Calculated values of effective electron mass and minimum optical phonon frequency across crystals that contain aluminium

Below we give the effective electron mass and minimum optical phonon frequency for 6 crystals that contain aluminium, as calculated with r2SCAN in VASP 6.6.1. The mean atomic mass column reflects the composition only and is not a result of the calculations.

| crystal | structure | electron mass (mₑ) | min. optical phonon at Γ (cm⁻¹) | mean atomic mass (u) |
|---|---|---|---|---|
| BaLaAlO4 | I4mm | 0.640 | 106.2 | 52 |
| Al2Si2O7 | Fd-3m | 0.387 | -206.2 | 20 |
| Sc2Al3InN6 | P-3m1 | 0.507 | 97.4 | 31 |
| NbAlO4 | P2/c | 1.448 | 156.7 | 31 |
| AlAs | wurtzite | 0.309 | 77.8 | 51 |
| Al3SbAsP | P3m1 | 0.341 | 59.1 | 51 |

The effective electron mass and the minimum optical phonon frequency follow a common trend: where the effective electron mass is larger, the minimum optical phonon frequency is usually higher too. Al2Si2O7 and AlAs illustrate a departure: the effective electron mass is 0.387 mₑ for Al2Si2O7 and 0.309 mₑ for AlAs, but the minimum optical phonon frequency of Al2Si2O7 (-206.2 cm⁻¹) is lower than that of AlAs (77.8 cm⁻¹). Averaged over the 3 crystals that contain oxygen, the effective electron mass is 0.825 mₑ. The other crystals give a mean of 0.386 mₑ. Negative values in the table stand for imaginary frequencies. Where one appears, the structure does not remain stable in this form.